With PBE in SIESTA 5.4.2, the maximum atomic spin moment and density were calculated for 7 crystals of space group P4/mmm. The table collects the results. The column for mean atomic mass comes straight from the formula of each crystal, not from the calculations.

```
crystal    max. spin moment of an atom (μB)  density (g/cm³)  mean atomic mass (u)
Ba2TaMnO6                              3.70            7.316                 60.65
Mn2ZnCd                                3.48            7.622                 71.92
FePt                                   3.05           14.759                125.46
MgVPI                                  3.00            4.397                 58.28
Co2Cu                                  1.75            7.358                 60.47
NiPd                                   0.82           10.354                 82.56
La2AlRuO6                              0.44            6.975                 50.19
```

On the whole, mean atomic mass follows density: where the density is higher, the mean atomic mass tends to be higher. Not every pair follows this. Co2Cu has a higher density than Ba2TaMnO6, 7.358 g/cm³ against 7.316 g/cm³, yet its mean atomic mass is lower: 60.47 u against 60.65 u. At the top end of the density range stands FePt with 14.759 g/cm³. The bottom end is MgVPI with 4.397 g/cm³.